**Density, formation energy and mean nearest-neighbour distance for a set of crystals of space group P3m1 that contain sulfur**

We calculated the density, formation energy and mean nearest-neighbour distance of 10 crystals of space group P3m1 that contain sulfur with LDA in CP2K 2026.2 and give the results in the table. Mean atomic masses are given for comparison. They follow from the formula and are not an output of the calculations.

```
crystal      density (g/cm³)  formation energy (eV/atom)  mean nearest-neighbour distance (Å)  mean atomic mass (u)
Bi4SeS                  9.12                      -0.149                                 2.95                157.83
In4Te2SeS               5.61                      -0.407                                 2.69                103.19
In8Te2Se3S3             5.52                      -0.475                                 2.63                 94.18
Zn2Cd2TeS3              5.13                      -0.601                                 2.42                 72.42
MgZn2S3                 3.50                      -1.086                                 2.32                 41.87
Zn3HgSe2S2              5.93                      -0.637                                 2.36                 77.35
ZnCdSeS                 5.24                      -0.683                                 2.42                 72.21
ZrSnSe2S2               5.26                      -0.988                                 2.59                 72.00
Zn3CdSeS3               4.82                      -0.784                                 2.34                 60.46
Mg6SeS5                 2.32                      -1.389                                 2.45                 32.09
```

Of the crystals in the table, Bi4SeS has the highest formation energy, -0.149 eV/atom, and Mg6SeS5 the lowest, -1.389 eV/atom. Crystals with a higher formation energy mostly have a higher mean atomic mass as well, though not in every case. One case against the tendency: Zn2Cd2TeS3 has a formation energy of -0.601 eV/atom and Zn3HgSe2S2 one of -0.637 eV/atom, but the mean atomic mass of Zn2Cd2TeS3 (72.42 u) is lower than that of Zn3HgSe2S2 (77.35 u).